Crystals that contain niobium: formation energy and mean nearest-neighbour distance

The table below lists the formation energy and mean nearest-neighbour distance of 14 crystals that contain niobium, all calculated at the MS2 level with GPAW 26.7.0.

\begin{tabular}{lrrr}
\hline
crystal & structure & formation energy (eV/atom) & mean nearest-neighbour distance (Å) \\
\hline
NbMo & CsCl type & -0.132 & 2.7767 \\
NbN & rock salt & -1.072 & 2.1952 \\
Nb2CS & P6\_3/mmc & -0.888 & 2.3021 \\
NbCo2Ir & P4/mmm & -0.354 & 2.6167 \\
NbC & rock salt & -0.597 & 2.2316 \\
NbGe2 & I4/mmm & -0.413 & 2.7527 \\
KNbS3 & R3m & -1.066 & 2.5038 \\
NbS & WC type & -0.986 & 2.5193 \\
KNbO3 & R3m & -2.602 & 2.0600 \\
NbFeSb & half-Heusler & -0.360 & 2.5508 \\
NbGe2 & P6\_222 & -0.486 & 2.6583 \\
NbSF2 & P4/mmm & -2.005 & 2.1115 \\
Nb2SiS & P6\_3/mmc & -0.479 & 2.5342 \\
KNbSe3 & R3m & -0.815 & 2.6331 \\
\hline
\end{tabular}

The extremes of mean nearest-neighbour distance are found in NbMo (2.7767 Å) and KNbO3 (2.0600 Å). On the whole, crystals with a larger mean nearest-neighbour distance also have a higher formation energy, though the tendency is not without exceptions. Compare NbS with NbC. With 2.5193 Å against 2.2316 Å, NbS has a larger mean nearest-neighbour distance, yet its formation energy of -0.986 eV/atom is lower than the -0.597 eV/atom of NbC. In the series KNbO3 2.0600 Å, KNbS3 2.5038 Å, KNbSe3 2.6331 Å, only one element changes, moving down a group of the periodic table, and the mean nearest-neighbour distance rises at each step.